Calculated shear modulus, Poisson's ratio, volume per atom and bulk modulus of crystals of the Cu3Au type

Calculations with PET-OMat-S in UPET gave the shear modulus, Poisson's ratio, volume per atom and bulk modulus shown here for 13 crystals of the Cu3Au type.

\begin{tabular}{lrrrr}
\hline
crystal & shear modulus (GPa) & Poisson's ratio & volume per atom (Å³) & bulk modulus (GPa) \\
\hline
NbRu3 & 114.76 & 0.3006 & 14.8 & 249.53 \\
Ni3Si & 110.61 & 0.2805 & 10.7 & 215.10 \\
Rh3Ge & 77.49 & 0.3349 & 14.2 & 208.92 \\
Ni3Pt & 89.01 & 0.3117 & 12.1 & 206.85 \\
AlMo3 & 45.03 & 0.3974 & 15.5 & 204.48 \\
Cu3Pt & 62.56 & 0.3395 & 12.8 & 174.02 \\
FeCu3 & 40.12 & 0.3615 & 12.0 & 131.44 \\
FeAu3 & 12.01 & 0.4556 & 16.8 & 131.26 \\
MgAu3 & 19.59 & 0.4166 & 17.8 & 110.93 \\
Al3Cu & 26.86 & 0.3828 & 15.0 & 105.67 \\
FeAg3 & 15.56 & 0.4249 & 16.7 & 98.34 \\
CuAg3 & 25.18 & 0.3787 & 16.4 & 95.41 \\
Li3Sc & 7.05 & 0.3458 & 21.3 & 20.51 \\
\hline
\end{tabular}

A higher shear modulus mostly goes with a lower Poisson's ratio in this set. Against the trend, AlMo3, although its shear modulus (45.03 GPa) is higher than that of Li3Sc (7.05 GPa), has a Poisson's ratio of 0.3974, which is higher than the 0.3458 of Li3Sc. Along the series FeCu3 0.3615, FeAg3 0.4249, FeAu3 0.4556, the Poisson's ratio increases at each step down the group.